### Volume per atom and formation energy across crystals of space group Fmmm

Using PBEsol as implemented in Quantum ESPRESSO 7.5, we obtain the volume per atom and formation energy of 8 crystals of space group Fmmm, shown in the table.

```
crystal     volume per atom (Å³)  formation energy (eV/atom)
Cs2Pd3Se4                   28.1                       −0.74
Ba2Hf2S3O3                  19.2                       −2.61
Nb2Re                       16.4                       −0.13
Ta2F                        15.7                       −0.84
Nb2F                        15.5                       −0.95
LaTaN2O                     12.9                       −2.08
V2F                         11.9                       −0.94
FeCoB                        8.5                       −0.34
```

The largest volume per atom belongs to Cs2Pd3Se4, with 28.1 Å³. At the other end, the volume per atom of FeCoB is smallest, with 8.5 Å³. We find no clear connection between the volume per atom and the formation energy of these crystals. In the series V2F 11.9 Å³, Nb2F 15.5 Å³, Ta2F 15.7 Å³, where only one element moves down its group, the volume per atom rises at every step.